Calculated with PET-OMAD-S in UPET, the bulk modulus, density and linear thermal expansion coefficient at 300 K of 7 crystals that contain molybdenum are listed here.

\begin{tabular}{lrrr}
\hline
crystal & bulk modulus (GPa) & density (g/cm³) & linear thermal expansion at 300 K (×10⁻⁶/K) \\
\hline
WMoPb2O8 (I-4) & 70 & 7.693 & 15.87 \\
SrMoO4 (I4\_1/a) & 69 & 4.772 & 12.60 \\
TaMo (CsCl type) & 215 & 14.098 & 7.10 \\
Nb2Mo (I4/mmm) & 180 & 9.320 & 6.17 \\
AlMo3 (Pm-3n) & 227 & 8.786 & 6.08 \\
W2Mo (I4/mmm) & 285 & 16.474 & 5.26 \\
TaMo3 (Fm-3m) & 242 & 12.315 & 5.23 \\
\hline
\end{tabular}

Bulk modulus ranges from 69 GPa for SrMoO4 to 285 GPa for W2Mo. Broadly, linear thermal expansion coefficient at 300 K falls as bulk modulus rises. The tendency fails for WMoPb2O8 and SrMoO4: bulk modulus 70 GPa against 69 GPa, linear thermal expansion coefficient at 300 K 15.87 ×10⁻⁶/K against 12.60 ×10⁻⁶/K. The crystal with the higher bulk modulus, WMoPb2O8, has the larger linear thermal expansion coefficient at 300 K.